Below are calculated Poisson's ratio, Debye temperature and formation energy for 8 crystals that contain copper. The calculations used PBEsol and ran in the unnamed plane-wave code. Unlike the other values, the mean atomic mass is fixed by the formula alone.

```
crystal    structure  Poisson's ratio  elastic Debye temperature (K)  mean atomic mass (u)  formation energy (eV/atom)
Cu2GeTe3        Imm2             0.32                            220                    97                     -0.0532
Y3ScCu4        Im-3m             0.30                            307                    71                     -0.2146
TaAlCu2       P4/mmm             0.31                            369                    84                     -0.1172
Cu2RuMo       P4/mmm             0.35                            389                    81                      0.2799
AlCuIrRu        P4mm             0.31                            405                    96                     -0.1729
Al4CuIr5      P4/mmm             0.28                            423                   113                     -0.7222
Al3CoNiCu       Amm2             0.31                            477                    44                     -0.3362
Al3CuRu2      P4/mmm             0.26                            526                    58                     -0.5658
```

In most cases, the crystal with the higher Debye temperature has the lower formation energy. The tendency does not hold for Cu2RuMo and Y3ScCu4. With 389 K against 307 K, Cu2RuMo has the higher Debye temperature, but with 0.2799 eV/atom against -0.2146 eV/atom, its formation energy is higher. Group the crystals by whether they contain aluminium. The 5 that do have a mean Debye temperature of 440 K. The others have 305 K. Al3CuRu2 has the highest Debye temperature in the table, at 526 K. Cu2GeTe3 has the lowest, at 220 K.